**Poisson's ratio, lattice parameter a and transverse speed of sound calculated for crystals of space group P-6m2 that contain nitrogen**

For 10 crystals of space group P-6m2 that contain nitrogen, the Poisson's ratio, lattice parameter a and transverse speed of sound were calculated with MACE-MPA-0 using MACE, and the results are collected in the table.

<table>
<tr><th>crystal</th><th>Poisson's ratio</th><th>a (Å)</th><th>transverse speed of sound (km/s)</th></tr>
<tr><td>Cr3WN4</td><td>0.295</td><td>2.779</td><td>3.78</td></tr>
<tr><td>VCrMo2N4</td><td>0.293</td><td>2.784</td><td>4.84</td></tr>
<tr><td>W4MoN5</td><td>0.307</td><td>2.816</td><td>3.73</td></tr>
<tr><td>TaMo3N4</td><td>0.300</td><td>2.882</td><td>4.14</td></tr>
<tr><td>Ti2TaN3</td><td>0.315</td><td>2.933</td><td>3.92</td></tr>
<tr><td>Nb4VC2N3</td><td>0.327</td><td>2.961</td><td>4.32</td></tr>
<tr><td>HfTi5N6</td><td>0.232</td><td>2.965</td><td>4.95</td></tr>
<tr><td>TaNb2CN2</td><td>0.342</td><td>2.977</td><td>3.37</td></tr>
<tr><td>Ti4CrAlN2</td><td>0.250</td><td>2.984</td><td>4.38</td></tr>
<tr><td>Sc5InN6</td><td>0.303</td><td>3.738</td><td>4.08</td></tr>
</table>

The transverse speed of sound did not follow the lattice parameter a in any clear way across these crystals. The largest lattice parameter a in the table was found for Sc5InN6 (3.738 Å), the smallest lattice parameter a for Cr3WN4 (2.779 Å).